Crystals of space group P-6m2: density of states near the Fermi level and density

The table lists 12 crystals of space group P-6m2. For each, it gives the density of states near the Fermi level and density. All values were calculated with PBEsol in VASP.

| crystal | DOS within 0.2 eV of the Fermi level (states/eV per atom) | density (g/cm³) |
|---|---|---|
| LaY2 | 1.82 | 5.4 |
| DyFeNi4 | 1.71 | 9.5 |
| Co2Pd | 0.99 | 10.4 |
| CrRu3N4 | 0.67 | 9.4 |
| GdZnSi | 0.47 | 7.1 |
| Nb4P2O | 0.46 | 6.9 |
| CoAg2Sn2 | 0.41 | 9.3 |
| SrAlSi | 0.41 | 3.3 |
| Sc2AlSb3 | 0.32 | 5.4 |
| InAgAu2 | 0.29 | 12.1 |
| Ag2Pb2TeC | 0.29 | 9.2 |
| MnZnS2 | 0.24 | 3.9 |

The density and the density of states near the Fermi level show no clear relation in this table.